**Volume per atom and density for a set of crystals of space group P6/mmm that contain sulfur**

This table collects calculated volume per atom and density for 18 crystals of space group P6/mmm that contain sulfur. The calculations were carried out in the unnamed plane-wave code with PBE. The mean atomic mass was not calculated but simply worked out from each formula.

| crystal | volume per atom (Å³) | density (g/cm³) | mean atomic mass (u) |
|---|---|---|---|
| Hf5S3 | 35.28 | 5.82 | 123.58 |
| Ba2TaS4 | 41.56 | 3.33 | 83.41 |
| Pd2S | 16.02 | 8.46 | 81.63 |
| ZnCd2S | 21.15 | 6.33 | 80.56 |
| ZnCd2Se2S | 35.87 | 3.71 | 80.03 |
| Zr3S2 | 20.96 | 5.35 | 67.56 |
| TeS2 | 20.31 | 5.22 | 63.91 |
| K3Zr2S | 31.58 | 2.91 | 55.30 |
| RuS2 | 14.58 | 6.27 | 55.06 |
| Zn2S | 18.22 | 4.95 | 54.27 |
| CdS3 | 24.80 | 3.49 | 52.15 |
| Mg2ZnSe2S | 33.22 | 2.53 | 50.67 |
| TeS2F2 | 25.69 | 2.97 | 45.94 |
| Zn2BeS2O | 13.43 | 4.53 | 36.65 |
| ScS4 | 21.30 | 2.70 | 34.64 |
| BeS5 | 18.92 | 2.48 | 28.22 |
| CrB3S2 | 17.94 | 2.29 | 24.76 |
| Be2SO3 | 8.17 | 3.32 | 16.35 |

Crystals whose mean atomic mass is higher mostly turn out to have a higher density as well. One exception concerns Ba2TaS4 and RuS2. The mean atomic mass is higher for Ba2TaS4 (83.41 u) than for RuS2 (55.06 u), while the density of Ba2TaS4, at 3.33 g/cm³, is lower than that of RuS2, at 6.27 g/cm³. The volume per atom of Ba2TaS4 is 41.56 Å³, whereas that of RuS2 is 14.58 Å³. This is why Ba2TaS4 is less dense even though its atoms are heavier, as density is simply the mean atomic mass divided by the volume per atom. Another case that does not fit is K3Zr2S against Zn2BeS2O. Although K3Zr2S has the higher mean atomic mass, at 55.30 u rather than 36.65 u, its density of 2.91 g/cm³ is lower than the 4.53 g/cm³ calculated for Zn2BeS2O. Although the atoms of K3Zr2S are heavier, it is the less dense of the two because they take up more room, with a volume per atom of 31.58 Å³ compared with 13.43 Å³ for Zn2BeS2O. Density is the mean atomic mass divided by the volume per atom, so this fully accounts for the difference. The density ranges from 2.29 g/cm³ for CrB3S2 up to 8.46 g/cm³ for Pd2S.